**Table of band gaps: crystals that contain potassium**

For 16 crystals that contain potassium, band gaps were calculated with PBE in PySCF 2.15.1, and the table gives the results. The structures used here had been relaxed with PBEsol. The mean atomic mass column follows directly from each formula.

| crystal | structure | mean atomic mass (u) | band gap (eV) |
|---|---|---|---|
| KB3H3 | Fm-3m | 10.7 | 4.941 |
| CsKB6H6 | F-43m | 17.4 | 4.627 |
| K2CrF6 | Fm-3m | 27.1 | 0.000 |
| KAgH2O2 | Pm | 30.2 | 1.207 |
| KLiZnS2 | I-4m2 | 35.1 | 2.620 |
| KTiCuN2 | P-4m2 | 35.7 | 1.134 |
| KNbO3 | cubic perovskite | 36.0 | 1.468 |
| KScSn2O6 | P4/mmm | 41.7 | 1.370 |
| KAuH2O2 | Pm | 45.0 | 0.000 |
| K2ReCl6 | Fm-3m | 53.0 | 0.960 |
| KLuSn2O6 | P4/mmm | 54.7 | 1.296 |
| CsK3Se5S | P1 | 67.7 | 0.801 |
| CsK3Se6 | Cm | 72.4 | 0.727 |
| KLiTe2 | P6_3/mmc | 75.3 | 0.000 |
| CsK | P4/mmm | 86.0 | 0.000 |
| KEuAu2As2 | P-3m1 | 122.5 | 0.000 |

The 4 crystals that contain hydrogen have a mean band gap of 2.694 eV, the others one of 0.865 eV. A higher mean atomic mass tends to go with a smaller band gap, with some exceptions. An exception is KLuSn2O6. Its mean atomic mass, 54.7 u, is higher than that of K2CrF6, 27.1 u, but its band gap, 1.296 eV, is larger than the 0.000 eV of K2CrF6.

Calculated band gaps at the PBE level are usually smaller than measurements. Calculations of this kind do not establish that all of these crystals can be made. Some exist only on paper.